**Results for crystals that contain copper: formation energy and maximum zone-centre phonon frequency without LO shift**

I used VASP with PBE to calculate the formation energy and maximum zone-centre phonon frequency without LO shift for 16 crystals that contain copper. The table gives the values I obtained. The mean atomic mass in the table is not a result of my calculations. It follows directly from the formula of each crystal.

```json
[
  {"crystal": "Cu4Br3Cl (Pm-3m)", "formation energy (eV/atom)": -0.159, "max. phonon at Γ, no LO shift (cm⁻¹)": 138.93, "mean atomic mass (u)": 66},
  {"crystal": "NaCuBrCl (R3m)", "formation energy (eV/atom)": -0.940, "max. phonon at Γ, no LO shift (cm⁻¹)": 177.71, "mean atomic mass (u)": 50},
  {"crystal": "NaCuBr2 (P4/mmm)", "formation energy (eV/atom)": -0.840, "max. phonon at Γ, no LO shift (cm⁻¹)": 205.25, "mean atomic mass (u)": 62},
  {"crystal": "Cu5W (P6_322)", "formation energy (eV/atom)": 0.343, "max. phonon at Γ, no LO shift (cm⁻¹)": 226.92, "mean atomic mass (u)": 84},
  {"crystal": "CoCu (P4/nmm)", "formation energy (eV/atom)": 0.090, "max. phonon at Γ, no LO shift (cm⁻¹)": 265.94, "mean atomic mass (u)": 61},
  {"crystal": "KCuO (half-Heusler)", "formation energy (eV/atom)": -0.146, "max. phonon at Γ, no LO shift (cm⁻¹)": 269.81, "mean atomic mass (u)": 40},
  {"crystal": "AlCu2Ru (F-43m)", "formation energy (eV/atom)": -0.153, "max. phonon at Γ, no LO shift (cm⁻¹)": 297.55, "mean atomic mass (u)": 64},
  {"crystal": "LiCuBrCl (R3m)", "formation energy (eV/atom)": -1.077, "max. phonon at Γ, no LO shift (cm⁻¹)": 299.55, "mean atomic mass (u)": 46},
  {"crystal": "BaCu2PCl (I4mm)", "formation energy (eV/atom)": -0.820, "max. phonon at Γ, no LO shift (cm⁻¹)": 393.55, "mean atomic mass (u)": 66},
  {"crystal": "AlGaCu2S4 (I-4)", "formation energy (eV/atom)": -0.697, "max. phonon at Γ, no LO shift (cm⁻¹)": 415.83, "mean atomic mass (u)": 44},
  {"crystal": "BaSrCuO3 (C2/m)", "formation energy (eV/atom)": -2.005, "max. phonon at Γ, no LO shift (cm⁻¹)": 482.62, "mean atomic mass (u)": 56},
  {"crystal": "Li2CuO2 (Immm)", "formation energy (eV/atom)": -1.410, "max. phonon at Γ, no LO shift (cm⁻¹)": 598.23, "mean atomic mass (u)": 22},
  {"crystal": "AlInCu2O4 (C2/m)", "formation energy (eV/atom)": -1.551, "max. phonon at Γ, no LO shift (cm⁻¹)": 680.31, "mean atomic mass (u)": 42},
  {"crystal": "ScAlCu2O4 (C2/m)", "formation energy (eV/atom)": -2.180, "max. phonon at Γ, no LO shift (cm⁻¹)": 694.25, "mean atomic mass (u)": 33},
  {"crystal": "AlCuO2 (P6_3/mmc)", "formation energy (eV/atom)": -2.078, "max. phonon at Γ, no LO shift (cm⁻¹)": 811.75, "mean atomic mass (u)": 31},
  {"crystal": "LiCuHBr (R3m)", "formation energy (eV/atom)": -0.464, "max. phonon at Γ, no LO shift (cm⁻¹)": 1667.84, "mean atomic mass (u)": 38}
]
```

I found the highest maximum zone-centre phonon frequency without LO shift for LiCuHBr, at 1667.84 cm⁻¹, while the lowest belongs to Cu4Br3Cl, at 138.93 cm⁻¹. There is a rough trend in the table. The crystals with a higher mean atomic mass usually have a lower maximum zone-centre phonon frequency without LO shift. I noticed at least one case that does not fit. With 66 u, the mean atomic mass of BaCu2PCl is higher than the 50 u of NaCuBrCl, but the maximum zone-centre phonon frequency without LO shift of BaCu2PCl is higher, at 393.55 cm⁻¹ against 177.71 cm⁻¹.